Using PBE in Quantum ESPRESSO 7.5, we computed the band gap and formation energy of 9 crystals that contain zinc. The table summarizes what came out.

```
crystal             band gap (eV)  formation energy (eV/atom)
HfZnO3 (C2/m)               3.459                      -2.626
Zn2GeO4 (I-42m)             1.995                      -1.511
MgZn3Se4 (P-43m)            1.430                      -0.831
ZnCdSnO4 (Pmc2_1)           0.595                      -1.340
ZnTlAg6 (P4/mmm)            0.000                       0.039
LaZnSbO (P4/nmm)            0.000                      -1.747
MgZnAg6 (P4/mmm)            0.000                      -0.100
Mg4ZnPd (C2/m)              0.000                      -0.297
Mn6ZnHgCN (P4/mmm)          0.000                      -0.080
```

The highest formation energy in the table belongs to ZnTlAg6, and the lowest formation energy belongs to HfZnO3. The table shows an inverse tendency between formation energy and band gap. A higher formation energy mostly comes with a smaller band gap.

MgZn3Se4 and LaZnSbO go against this tendency. The formation energy of MgZn3Se4 (-0.831 eV/atom) is higher than that of LaZnSbO (-1.747 eV/atom), yet its band gap (1.430 eV) is larger than the band gap of LaZnSbO (0.000 eV). The 4 crystals that contain oxygen have a mean formation energy of -1.806 eV/atom. The others average -0.254 eV/atom.